Crystals of two elements compared by minimum optical phonon frequency, effective hole mass and effective electron mass

For 10 crystals of two elements the table gives minimum optical phonon frequency, effective hole mass and effective electron mass, each value calculated at the WC level with SIESTA.

| crystal | min. optical phonon at Γ (cm⁻¹) | hole mass (mₑ) | electron mass (mₑ) |
|---|---|---|---|
| CaF2 (fluorite) | 256 | 1.92 | 0.54 |
| GeO2 (rutile) | 101 | 1.30 | 0.19 |
| MgS (P6_3mc) | 68 | 0.73 | 0.24 |
| MgS3 (P-42_1m) | 48 | 0.62 | 0.31 |
| MgSe (wurtzite) | 61 | 0.54 | 0.18 |
| ZnO (wurtzite) | 54 | 0.46 | 0.15 |
| AlP (wurtzite) | 98 | 0.46 | 0.32 |
| MgTe (P6_3mc) | 19 | 0.45 | 0.17 |
| ZnTe (P6_422) | 34 | 0.26 | 0.06 |
| Na3Sb (P6_3/mmc) | 50 | 0.19 | 0.07 |

The minimum optical phonon frequency and the effective hole mass go the same way on the whole, in that the higher the one, the larger the other, as a rule rather than without fail. Compare AlP with MgS3. The minimum optical phonon frequency is higher for AlP (98 cm⁻¹ against 48 cm⁻¹), but the effective hole mass of AlP is smaller (0.46 mₑ against 0.62 mₑ). Likewise, if you compare Na3Sb with MgTe, you find that the minimum optical phonon frequency of Na3Sb is higher, at 50 cm⁻¹ versus 19 cm⁻¹, but the effective hole mass of Na3Sb (0.19 mₑ) is smaller than that of MgTe (0.45 mₑ). If you run down the column, CaF2 has the highest minimum optical phonon frequency at 256 cm⁻¹, and MgTe has the lowest at 19 cm⁻¹.